Crystals that contain titanium and their calculated Debye temperature, formation energy and bulk modulus

For 16 crystals that contain titanium, the Debye temperature, formation energy and bulk modulus given here were obtained from r2SCAN calculations carried out with VASP.

\begin{tabular}{lrrrr}
\hline
crystal & structure & elastic Debye temperature (K) & formation energy (eV/atom) & bulk modulus (GPa) \\
\hline
HfTi3N4 & Pm-3m & 756.06 & -1.9470 & 290.2 \\
TiNbC2 & P4/mmm & 869.36 & -0.9047 & 290.2 \\
HfTiN2 & P4/mmm & 645.99 & -1.9551 & 288.5 \\
TiSiO4 & Cmmm & 973.48 & -3.0754 & 270.8 \\
Zr3TiN4 & Pm-3m & 719.56 & -1.9344 & 267.0 \\
TiNbRu2 & Heusler & 399.86 & -0.5415 & 242.1 \\
TiNi3 & Cu3Au type & 531.25 & -0.4532 & 210.8 \\
TiAl2O5 & Cmcm & 817.68 & -3.3491 & 204.5 \\
Ti2N2O & I4/mmm & 522.80 & -2.2132 & 182.1 \\
Sr2TiSnO6 & Fm-3m & 610.26 & -2.9905 & 176.6 \\
Ti3AlC & Pm-3m & 682.39 & -0.6923 & 161.8 \\
TiSi & Pnma & 671.13 & -0.7993 & 155.1 \\
Ba2ZrTiO6 & P4mm & 547.54 & -3.5148 & 150.6 \\
TiSi & Cmmm & 475.54 & -0.5285 & 137.7 \\
TiO2 & P6\_222 & 285.47 & -3.2204 & 82.7 \\
HfTiBr6 & Fm-3m & 223.16 & -1.4668 & 34.2 \\
\hline
\end{tabular}

The Debye temperature is highest for TiSiO4, at 973.48 K, and lowest for HfTiBr6, at 223.16 K. In general, a higher bulk modulus goes along with a higher Debye temperature in this set.

This is not without exceptions. TiNbRu2, whose bulk modulus of 242.1 GPa is higher than that of TiSi (Pnma) (155.1 GPa), has a Debye temperature of 399.86 K, which is lower than the 671.13 K of TiSi (Pnma). The comparison of HfTiN2 with TiAl2O5 yields an exception too, because the bulk modulus of HfTiN2 is higher (288.5 GPa against 204.5 GPa) and yet its Debye temperature is lower, 645.99 K as opposed to 817.68 K for TiAl2O5.